### Maximum zone-centre phonon frequency without LO shift, shear modulus and longitudinal speed of sound of crystals of space group R-3m

The table lists the calculated maximum zone-centre phonon frequency without LO shift, shear modulus and longitudinal speed of sound of 9 crystals of space group R-3m, obtained with SevenNet-0 in SevenNet 0.13.0.

\begin{tabular}{lrrr}
\hline
crystal & max. phonon at Γ, no LO shift (cm⁻¹) & shear modulus (GPa) & longitudinal speed of sound (km/s) \\
\hline
ErVC2 & 634.27 & 84.5 & 5.993 \\
Sc3Zn2AlO8 & 629.09 & 68.1 & 7.505 \\
RbTaN2 & 573.60 & 60.8 & 5.190 \\
Zr2CO & 451.12 & 81.2 & 6.668 \\
Mg2Ni3N & 422.66 & 56.6 & 6.284 \\
KSbO2 & 385.41 & 28.7 & 4.435 \\
Mg2Ni3B & 356.13 & 50.9 & 6.209 \\
Au4Ru & 281.07 & 23.8 & 3.015 \\
InFe2Co4Pb & 207.02 & 35.7 & 4.702 \\
\hline
\end{tabular}

Crystals with a higher maximum zone-centre phonon frequency without LO shift generally have a higher shear modulus. The tendency does not hold for Sc3Zn2AlO8 and Zr2CO: the maximum zone-centre phonon frequency without LO shift of Sc3Zn2AlO8 is higher (629.09 cm⁻¹ against 451.12 cm⁻¹), while its shear modulus is lower (68.1 GPa against 81.2 GPa). The highest maximum zone-centre phonon frequency without LO shift, 634.27 cm⁻¹, belongs to ErVC2, the lowest, 207.02 cm⁻¹, to InFe2Co4Pb.